## Crystals that contain selenium compared by density, band gap and volume per atom

For 10 crystals that contain selenium we tabulate the density, band gap and volume per atom. These are computed results, obtained with PBEsol using Quantum ESPRESSO 7.5.

```
crystal	density (g/cm³)	band gap (eV)	volume per atom (Å³)
MgCd3Se4 (Cmmm)	6.413	0.00	21.9
Cd4SeS3 (Pm-3m)	6.411	0.00	20.2
Pb7Se3S4 (R3m)	8.048	0.17	26.8
MgSnSe2 (R-3m)	5.290	0.28	23.6
CdHgSnSe4 (I-4)	6.448	0.30	27.5
Cd2TeSe (P-4m2)	5.738	0.37	31.2
ZnCd4Se2S3 (Imm2)	5.151	0.65	24.8
BeCdSe2 (P-4m2)	5.268	1.45	22.0
Zn3BeSe4 (P3m1)	5.160	1.68	21.0
Mg3CdSe2S2 (Cmm2)	3.412	2.09	24.8
```

The density ranges from 3.412 g/cm³ for Mg3CdSe2S2 up to 8.048 g/cm³ for Pb7Se3S4. There is a tendency, rather than a strict rule, for a higher density to accompany a smaller band gap. One case running against this is CdHgSnSe4, whose density (6.448 g/cm³) exceeds that of Cd4SeS3 (6.411 g/cm³) while its band gap (0.30 eV) is larger than that of Cd4SeS3 (0.00 eV). Although ZnCd4Se2S3 and Zn3BeSe4 are almost matched in density (5.151 g/cm³ versus 5.160 g/cm³), they are well apart in band gap (0.65 eV versus 1.68 eV).